The table lists the maximum gap near the Fermi level and outward shift of the neighbours of 8 point defects in crystals that contain barium, calculated with PBE in Quantum ESPRESSO 7.5.

| crystal | crystal structure | defect | max. gap near the Fermi level (eV) | mean outward shift of neighbours (Å) |
|---|---|---|---|---|
| Ba2YNbO6 | Fm-3m | Y-on-Ba antisite, cell of 30 atoms | 2.9 | -0.12 |
| BaBrCl | P4/nmm | Br vacancy, cell of 23 atoms | 3.6 | -0.01 |
| BaHfS3 | cubic perovskite | Hf vacancy, cell of 39 atoms | 0.9 | 0.02 |
| BaO2 | I4/mmm | Ba vacancy, cell of 23 atoms | 2.3 | 0.08 |
| BaZrO3 | cubic perovskite | Ba-on-Zr antisite, cell of 35 atoms | 3.4 | 0.25 |
| BaSrTi2O6 | I4mm | O vacancy (6-fold site), cell of 39 atoms | 2.0 | 0.35 |
| BaTiO3 | Amm2 | Ti vacancy, cell of 29 atoms | 2.5 | 0.22 |
| BaPbS2O8 | Pmc2_1 | S vacancy (site 2 of 2), cell of 23 atoms | 1.9 | -0.38 |

No clear relation between the maximum gap near the Fermi level and the outward shift of the neighbours was found in this table. The maximum gap near the Fermi level ranged from 0.9 eV for the Hf vacancy in BaHfS3 to 3.6 eV for the Br vacancy in BaBrCl.